### Calculated gap between filled and empty levels, maximum shift of a host atom and outward shift of the neighbours for point defects in crystals that contain yttrium

Below you'll find gap between filled and empty levels, maximum shift of a host atom and outward shift of the neighbours for 9 point defects in crystals that contain yttrium. These are calculated values. I used VASP with r2SCAN.

| crystal | crystal structure | defect | gap between filled and empty levels (eV) | max. shift of a host atom (Å) | mean outward shift of neighbours (Å) |
|---|---|---|---|---|---|
| YSc2N3 | C2/m | N vacancy (site 3 of 4), cell of 23 atoms | 0.000 | 0.122 | 0.056 |
| YZn3P3 | P6_3/mmc | Y vacancy, cell of 41 atoms | 0.000 | 0.527 | 0.040 |
| Y6AlGaC2 | Fm-3m | Y vacancy, cell of 29 atoms | 0.000 | 0.144 | 0.144 |
| YPtBi | half-Heusler | Y vacancy, cell of 23 atoms | 0.000 | 0.103 | 0.073 |
| YScN2 | P4/mmm | Sc-on-Y antisite, cell of 32 atoms | 0.454 | 0.059 | -0.059 |
| Y2ScAlO6 | R-3 | Sc vacancy, cell of 39 atoms | 0.000 | 0.404 | 0.128 |
| YScSi2O7 | C2 | O vacancy (site 1 of 4), cell of 32 atoms | 3.154 | 0.349 | -0.105 |
| Y2ZnS4 | spinel | S vacancy, cell of 27 atoms | 1.168 | 1.189 | -1.111 |
| Y2ScAlN4 | R3m | N vacancy (next to 6 Y), cell of 31 atoms | 0.000 | 0.061 | 0.049 |

The S vacancy in Y2ZnS4 has the smallest outward shift of the neighbours here, -1.111 Å. At the other end is the Y vacancy in Y6AlGaC2, with 0.144 Å. Crystals with a larger outward shift of the neighbours mostly have a smaller gap between filled and empty levels. It's a tendency, not a rule. It doesn't hold for every pair. The O vacancy in YScSi2O7 has an outward shift of the neighbours of -0.105 Å and the S vacancy in Y2ZnS4 one of -1.111 Å. Still, the gap between filled and empty levels of the O vacancy in YScSi2O7 (3.154 eV) is larger than that of the S vacancy in Y2ZnS4 (1.168 eV).